### Calculated outward shift of the neighbours and defect formation energy of point defects in crystals that contain molybdenum

Below are calculated values of outward shift of the neighbours and defect formation energy for 9 point defects in crystals that contain molybdenum. All calculations used MACE-MPA-0+D3(BJ) in MACE.

```
crystal    crystal structure                                                      defect  mean outward shift of neighbours (Å)  defect formation energy (eV)
WMoTeS3                 P3m1                  Te vacancy (site 2 of 2), cell of 35 atoms                                  0.01                          1.19
WMoS4                  P-6m2                          W-on-Mo antisite, cell of 24 atoms                                  0.00                          0.10
Mo2SeS3                P-3m1                          S-on-Se antisite, cell of 36 atoms                                 -0.03                         -0.55
Mo2Se3S                P-6m2                  Se vacancy (site 1 of 3), cell of 35 atoms                                  0.01                          2.75
MoSeS                   P3m1                  Se vacancy (site 4 of 4), cell of 35 atoms                                  0.00                          2.67
WMoTeSe3                P3m1                          Te-on-W antisite, cell of 24 atoms                                  0.17                          3.36
Cr2MoGe6                C222  Ge vacancy (next to 2 Cr, 5 Ge and 3 Mo), cell of 35 atoms                                 -0.08                          0.49
Mo2TeSeS2               P3m1   S-on-Mo antisite (next to 3 S and 3 Se), cell of 24 atoms                                  0.08                          4.69
W3MoSe4S4                 Cm                  Se vacancy (site 4 of 4), cell of 23 atoms                                 -0.05                          2.69
```

As a rule, the defect formation energy is higher for the crystals whose outward shift of the neighbours is larger. The tendency does not hold for the W-on-Mo antisite in WMoS4 and the Se vacancy in W3MoSe4S4. Although the W-on-Mo antisite in WMoS4 has the larger outward shift of the neighbours, 0.00 Å against -0.05 Å, its defect formation energy of 0.10 eV is lower than the 2.69 eV of the Se vacancy in W3MoSe4S4.

Each defect is neutral, and its energy is taken with respect to the pure elements as the source or sink of atoms.